The following values of minimum direct gaps were calculated for 18 crystals that contain oxygen with revPBE, using Elk 10.4.9. Prior to these calculations, the structures were relaxed with PBEsol. The mean atomic mass in the table is taken from the chemical formula, not from the calculations.

| crystal | structure | mean atomic mass (u) | minimum direct gap (eV) |
|---|---|---|---|
| SnO2 | rutile | 50.2 | 1.03 |
| CuSbSeO | R3m | 70.1 | 1.05 |
| SnO2 | P4_2/nmc | 50.2 | 1.12 |
| WO3 | ReO3 type | 58.0 | 1.71 |
| ZrTeO4 | Cmmm | 47.1 | 1.76 |
| TiSnO4 | Cmmm | 38.4 | 1.79 |
| SnPbBi2O6 | R-3 | 84.0 | 1.84 |
| YNbO4 | P-4m2 | 41.0 | 2.17 |
| HfTiO4 | Cmmm | 48.4 | 2.32 |
| NbInO4 | P-4m2 | 45.3 | 2.38 |
| TiO2 | P4_2/nmc | 26.6 | 2.52 |
| BaTiO3 | R3m | 46.6 | 2.72 |
| KTaO3 | cubic perovskite | 53.6 | 2.86 |
| LaIO | P4/nmm | 93.9 | 3.29 |
| LaClO | P4/nmm | 63.5 | 4.11 |
| ZrO2 | P4_2/nmc | 41.1 | 4.19 |
| ZrHfO4 | P-4m2 | 55.6 | 4.42 |
| SiO2 | Fd-3m | 20.0 | 5.62 |

Sorting by the minimum direct gap does not bring the mean atomic mass into any recognizable order. Averaged over the 4 crystals that contain tin, the minimum direct gap is 1.45 eV, against 2.94 eV for the rest.